### Calculated distance to the site's neighbours and change in volume per atom for point defects in crystals that contain germanium

Below are 18 point defects in crystals that contain germanium. For each, distance to the site's neighbours and change in volume per atom were computed with HSE06 in the unnamed plane-wave code.

| crystal | crystal structure | defect | mean distance to neighbours (Å) | change in volume (%) |
|---|---|---|---|---|
| CaGe2O5 | Pbam | Ga-doped, cell of 32 atoms | 1.913 | 1.34 |
| Cu2GeTeS2 | Imm2 | As-doped, cell of 30 atoms | 2.377 | 0.70 |
| BaIrGe | P4/nmm | As-doped, cell of 48 atoms | 2.439 | -0.41 |
| Ti4Co7Ge6 | Im-3m | 8.33% Sb | 2.473 | 1.66 |
| CaAu2Ge2 | I4/mmm | Al-doped, cell of 25 atoms | 2.528 | -0.10 |
| Sr2GeO4 | Ama2 | Ba-doped, cell of 28 atoms | 2.537 | 1.88 |
| Ti5Ge3O | P6_3/mcm | Mn-doped, cell of 36 atoms | 2.537 | -1.30 |
| NiPdGe | P4/nmm | 12.5% Fe | 2.593 | 0.00 |
| CdGeP2 | I-42d | Bi-doped, cell of 40 atoms | 2.659 | 2.50 |
| BaAg2Ge2 | I4/mmm | 10% Ga | 2.680 | 0.22 |
| Pt2Ge | P-62m | 16.7% Pd | 2.717 | -0.66 |
| Mg2Ge | antifluorite | Ca-doped, cell of 24 atoms | 2.851 | 2.71 |
| TaGe2 | P6_222 | Bi-doped, cell of 27 atoms | 2.895 | 2.68 |
| GeTe | R3m | 6.25% Fe | 2.952 | -1.38 |
| GeSn4Te5 | I4 | Au-doped, cell of 40 atoms | 2.977 | -1.50 |
| K2Ge2Pb2O7 | P-3 | Cs-doped, cell of 39 atoms | 3.087 | 2.22 |
| Hf2Ge | I4/mcm | Ta-doped, cell of 24 atoms | 3.183 | -1.12 |
| Zr5Ge3 | P6_3/mcm | Ta-doped, cell of 32 atoms | 3.216 | -0.88 |

In this table the change in volume per atom neither rises nor falls with the distance to the site's neighbours in any clear way. The distance to the site's neighbours of Al-doped CaAu2Ge2 is 2.528 Å, that of Ba-doped Sr2GeO4 is 2.537 Å, nearly the same. The change in volume per atom is -0.10 % for Al-doped CaAu2Ge2 but 1.88 % for Ba-doped Sr2GeO4.